### Progress table: formation energy and mean nearest-neighbour distance of crystals that contain dysprosium

Below are the formation energy and mean nearest-neighbour distance for 12 crystals that contain dysprosium. I obtained every value from PET-OMat-S calculations run in UPET.

```
crystal            formation energy (eV/atom)  mean nearest-neighbour distance (Å)
DyZrHf2 (Pmm2)                         0.0829                               3.1957
DyMg (CsCl type)                      −0.0840                               3.2738
DyFeCo4 (P-6m2)                       −0.1285                               2.4916
DyFeNi4 (P-6m2)                       −0.2540                               2.4927
DyFePt4 (P-6m2)                       −0.5667                               2.7217
CeDyFe2Si2 (P4mm)                     −0.6235                               2.5115
DyBi (rock salt)                      −0.8376                               3.1660
DyAgS2 (R-3m)                         −1.2931                               2.7701
NaDyS2 (R-3m)                         −1.8612                               2.7988
LiDyS2 (R-3m)                         −1.8637                               2.7323
RbKDy2S4 (C2/m)                       −1.8776                               2.8912
KDyS2 (R-3m)                          −1.8979                               2.8803
```

Of the crystals in the table, DyZrHf2 has the highest formation energy (0.0829 eV/atom) and KDyS2 the lowest formation energy (−1.8979 eV/atom). Knowing the mean nearest-neighbour distance of a crystal here tells me little about its formation energy. The mean formation energy differs between the two groups, at −1.7587 eV/atom for the 5 crystals that contain sulfur and −0.3445 eV/atom for all others.